Minimum optical phonon frequency and volume per atom of crystals of space group F-43m that contain tin

What follows is a table of 7 crystals of space group F-43m that contain tin. The minimum optical phonon frequency and volume per atom given for each were calculated in SevenNet with SevenNet-0.

```
crystal     min. optical phonon at Γ (cm⁻¹)  volume per atom (Å³)
LaScTiSnO6                             −223                 12.92
HfRuSnPbO6                             −195                 13.33
CaNbSnPbO6                             −174                 13.79
CaZrSnPbO6                             −194                 14.16
MgPt4Sn                                 −54                 17.97
MgAu4Sn                                 −37                 20.56
SnSiO4                                 −115                 22.84
```

Of all the crystals in the table, SnSiO4 has the largest volume per atom, 22.84 Å³, and LaScTiSnO6 the smallest, 12.92 Å³. A larger volume per atom mostly goes together with a higher minimum optical phonon frequency in this table, although some crystals depart from this. One departure from the rule is found in CaZrSnPbO6, whose volume per atom of 14.16 Å³ is larger than the 13.79 Å³ of CaNbSnPbO6, while its minimum optical phonon frequency of −194 cm⁻¹ is lower than the −174 cm⁻¹ of CaNbSnPbO6. The 3 crystals that contain lead have a mean volume per atom of 13.76 Å³, the others one of 18.57 Å³. Where a frequency in the table carries a minus sign, the frequency is in fact imaginary. This indicates that the crystal is not stable in the structure used for the calculation.